All 12 crystals that contain scandium in the table were run with MACE-MPA-0 in MACE 0.3.16, and the columns give Poisson's ratio, longitudinal speed of sound, volume per atom and shear modulus.

| crystal | Poisson's ratio | longitudinal speed of sound (km/s) | volume per atom (Å³) | shear modulus (GPa) |
|---|---|---|---|---|
| ScGaB2N4 (Amm2) | 0.38 | 8.348 | 9.1 | 61.0 |
| YScB4 (Immm) | 0.18 | 9.238 | 10.9 | 150.0 |
| Sc5GaN6 (C2/m) | 0.22 | 8.953 | 11.2 | 135.1 |
| LuSc2AlO6 (R3) | 0.28 | 7.107 | 11.4 | 86.1 |
| Sc3InO6 (Pc) | 0.30 | 7.455 | 11.9 | 77.8 |
| Sc2TaNbO8 (Pnc2) | 0.28 | 7.384 | 11.9 | 94.8 |
| Sc2O3 (R-3c) | 0.28 | 8.461 | 12.0 | 83.2 |
| ScNbB2 (Pmc2_1) | 0.22 | 7.660 | 12.2 | 114.9 |
| Sc2GeO5 (C2/c) | 0.31 | 7.528 | 13.0 | 61.2 |
| Sc2TaNbO8 (C222) | 0.36 | 6.677 | 13.6 | 48.8 |
| ScSb5O12 (R-3m) | 0.35 | 5.093 | 13.8 | 33.1 |
| Sc3Ta3Al2N2 (Amm2) | 0.26 | 4.972 | 15.8 | 63.2 |

In general, a higher Poisson's ratio goes with a lower shear modulus in this table. An exception shows up with ScGaB2N4, whose Poisson's ratio of 0.38 is higher than that of ScSb5O12 (0.35). Its shear modulus, 61.0 GPa, is nonetheless higher than the 33.1 GPa of ScSb5O12. Splitting the table, the 7 crystals that contain oxygen average 0.31 in Poisson's ratio, and the others 0.25. The highest Poisson's ratio in the table belongs to ScGaB2N4 at 0.38, and the lowest to YScB4 at 0.18.

Calculations like these do not show whether all of these crystals can actually be made, and some exist only on paper.